### Crystals of the CdI2 type: density, volume per atom and lattice parameter c

The following table covers 13 crystals of the CdI2 type. The density, volume per atom and lattice parameter c given there were calculated in MACE with MACE-MPA-0+D3(BJ).

| crystal | density (g/cm³) | volume per atom (Å³) | c (Å) |
|---|---|---|---|
| MgCl2 | 2.4 | 22.2 | 5.8516 |
| BeCl2 | 2.4 | 18.3 | 6.0301 |
| SiS2 | 2.8 | 18.1 | 5.9061 |
| ZrS2 | 3.9 | 22.1 | 5.8029 |
| BaI2 | 4.3 | 50.1 | 6.5907 |
| MgI2 | 4.5 | 34.0 | 6.8488 |
| SnS2 | 4.6 | 22.2 | 5.7543 |
| SiSe2 | 5.0 | 20.7 | 5.9982 |
| ZrSe2 | 5.6 | 24.6 | 6.1212 |
| SnSe2 | 5.9 | 25.8 | 6.1345 |
| HfS2 | 6.2 | 21.6 | 5.7793 |
| HfSe2 | 7.8 | 23.9 | 6.0144 |
| PtS2 | 7.9 | 18.3 | 5.0211 |

There is a general tendency for the lattice parameter c to be larger where the volume per atom is larger. For SnS2 and BeCl2 the tendency is reversed. The volume per atom is 22.2 Å³ for SnS2 and 18.3 Å³ for BeCl2, while the lattice parameter c is 5.7543 Å and 6.0301 Å, so that the lattice parameter c of SnS2 is smaller despite its larger volume per atom.